Here we consider 7 crystals that contain hafnium and report their density and volume per atom, which were calculated at the PBE level with VASP. The column for mean atomic mass is derived from the chemical formula rather than from the calculations.

```
crystal	mean atomic mass (u)	density (g/cm³)	volume per atom (Å³)
NaHf3 (Cu3Au type)	140	10.2	22.62
La3Hf2O3 (R3m)	103	7.7	22.28
KHf3O2 (P-6m2)	101	8.9	18.86
HfBr2F2 (P4/mbm)	75	7.1	17.58
BaHf2O4 (Cmmm)	80	8.3	16.02
HfBe2Si2 (P-3m1)	51	5.8	14.58
HfC4 (Pmmm)	45	7.7	9.76
```

Crystals with a larger volume per atom tend to have a higher mean atomic mass as well. An example of an exception is provided by HfBr2F2 and BaHf2O4. The volume per atom is larger for HfBr2F2 (17.58 Å³) than for BaHf2O4 (16.02 Å³), but the mean atomic mass is lower for HfBr2F2, at 75 u against 80 u. At one end of the range stands NaHf3, with a volume per atom of 22.62 Å³, and at the other HfC4, with 9.76 Å³.